Elastic constant C44 and transverse speed of sound for crystals that contain lanthanum

Here are elastic constant C44 and transverse speed of sound for 16 crystals that contain lanthanum. The calculations used PBE and were carried out in Quantum ESPRESSO 7.5. Not every crystal listed here is known to be synthesizable. Some are hypothetical.

```
crystal         structure  C44 (GPa)  transverse speed of sound (km/s)
LaGaO3   cubic perovskite     105.31                             3.765
LaZnPO             P4/nmm      29.43                             2.645
LaH2             fluorite      47.22                             2.549
La3InC              Pm-3m      35.78                             2.418
La2O3               P-3m1      56.52                             2.380
La3PbC              Pm-3m      35.42                             2.341
NaLaPI             P4/mmm      13.26                             2.321
NaLaAsI            P4/mmm      12.68                             2.152
LaZn            CsCl type      35.07                             1.999
LaIn3          Cu3Au type      29.87                             1.963
NaLaSbI            P4/mmm      11.25                             1.948
LaSn3          Cu3Au type      34.94                             1.932
La3Sn          Cu3Au type      29.65                             1.849
LaBi            rock salt      16.20                             1.839
LaLuSO2              P3m1      11.06                             1.693
La2Se2S             P-6m2       5.67                             1.536
```

The transverse speed of sound ranges from 1.536 km/s for La2Se2S to 3.765 km/s for LaGaO3. The elastic constants C44 mostly follow the transverse speeds of sound. A crystal with a higher transverse speed of sound usually has a higher elastic constant C44.

Compare NaLaPI with LaSn3. The transverse speed of sound of NaLaPI, 2.321 km/s, is higher than the 1.932 km/s of LaSn3. The elastic constant C44 of NaLaPI, 13.26 GPa, is lower than the 34.94 GPa of LaSn3. This goes against the tendency. For the 4 crystals that contain oxygen, the transverse speed of sound averages 2.621 km/s. For all others it averages 2.071 km/s.